Table of mean nearest-neighbour distance and surface energy for films with (010) faces

Below are calculated values of mean nearest-neighbour distance and surface energy for 18 films with (010) faces. The calculations used SevenNet-l3i5 in SevenNet.

```
crystal,crystal structure,film,mean nearest-neighbour distance (Å),surface energy (J/m²)
PdBi2(010),C2/m,8.5 Å,2.78,0.480
AlMo3(010),Immm,4.4 Å,2.64,2.123
Ti2GaSi(010),Pmc2_1,15.3 Å,2.55,1.894
Ta2AsP(010),Imm2,10.2 Å,2.53,2.110
TaNbAsP(010),Imm2,6.8 Å,2.49,2.117
AlGaIn2P4(010),Cm,6.1 Å,2.41,0.703
Ga5AsP4(010),Cm,5.8 Å,2.36,0.712
CuAgS(010),Cmcm,13.4 Å,2.30,0.292
GaCuSeS(010),Cc,7.7 Å,2.29,0.377
Zr2HfCN2(010),Imm2,4.6 Å,2.19,1.326
Ba2LaNbO6(010),C2/m,12.3 Å,2.19,0.872
Hf2TiCN2(010),Imm2,4.5 Å,2.10,1.390
Na2HfZnO4(010),C2/m,7.8 Å,2.09,1.367
TiTaO4(010),Cmmm,10.1 Å,1.96,0.546
NbNO(010),P2_1/c,7.5 Å,1.96,2.070
MoSi2C3(010),Imm2,9.6 Å,1.87,1.742
SiGeO4(010),Cmmm,12.3 Å,1.81,1.040
MgBe3O4(010),Cm,4.3 Å,1.61,0.949
```

The mean nearest-neighbour distance is largest for PdBi2(010), with 2.78 Å. It is smallest for MgBe3O4(010), with 1.61 Å. In this set, the surface energy does not follow the mean nearest-neighbour distance in any clear way.